Calculated values of band gap, density of states near the Fermi level, volume per atom and formation energy for crystals of space group P6_3mc

This table gives the band gap, density of states near the Fermi level, volume per atom and formation energy of 7 crystals of space group P6_3mc. All values were calculated with HSE06 using the unnamed plane-wave code. Some of the crystals considered here exist only on paper, and these calculations do not establish whether they can be made.

| crystal | band gap (eV) | DOS within 0.2 eV of the Fermi level (states/eV per atom) | volume per atom (Å³) | formation energy (eV/atom) |
|---|---|---|---|---|
| NbNiGe | 0.0 | 0.20 | 14.29 | -0.51 |
| HfNiGe | 0.0 | 0.18 | 15.51 | -0.82 |
| ZrNiGe | 0.0 | 0.20 | 15.75 | -0.89 |
| TaAlMoC | 0.0 | 0.32 | 13.62 | -0.42 |
| TiTaAlC | 0.0 | 0.27 | 13.91 | -0.80 |
| TaNiGe | 0.0 | 0.17 | 14.29 | -0.44 |
| ZrTaAlC | 0.0 | 0.26 | 15.54 | -0.75 |

Crystals with a larger volume per atom tend to have a lower formation energy, although the trend is not without exceptions. This does not hold for NbNiGe and TiTaAlC. Although the volume per atom of NbNiGe is larger (14.29 Å³ compared with 13.91 Å³), its formation energy of -0.51 eV/atom is higher than the -0.80 eV/atom of TiTaAlC.